The formation energy and density of 11 crystals that contain gold follow. They were calculated with the unnamed plane-wave code, using PBEsol. Mean atomic mass comes from the chemical formula alone, not from the calculations.

```
crystal     structure  formation energy (eV/atom)  density (g/cm³)  mean atomic mass (u)
Au5Pt3           R-3m                       0.033           20.121                196.26
Au8GePb3        P-4m2                       0.008           15.331                189.17
InAu12Sb3        Fmm2                      -0.008           15.870                177.73
CaAu5           F-43m                      -0.404           14.796                170.82
Ni3Au3Sn2        R-3m                      -0.068           13.164                125.55
TlAuS2       P6_3/mmc                      -0.050            9.406                116.37
ZnAu2SnSe4       Ama2                      -0.165            7.218                111.74
Ca3Au3Sb2P        P-6                      -0.807            8.296                109.52
Al3Ni2Au3        P4mm                      -0.329           11.383                 98.66
YTlAgAuO4        P3m1                      -1.369            8.481                 82.77
AgAuRe2O8         I-4                      -1.121            8.201                 67.10
```

Au5Pt3 has the highest formation energy in the table, 0.033 eV/atom. YTlAgAuO4 has the lowest formation energy, -1.369 eV/atom. There is a positive tendency. Where the mean atomic mass is higher, the formation energy is mostly higher too. An exception: CaAu5 has a higher mean atomic mass than TlAuS2 (170.82 u against 116.37 u). Its formation energy is lower all the same (-0.404 eV/atom against -0.050 eV/atom).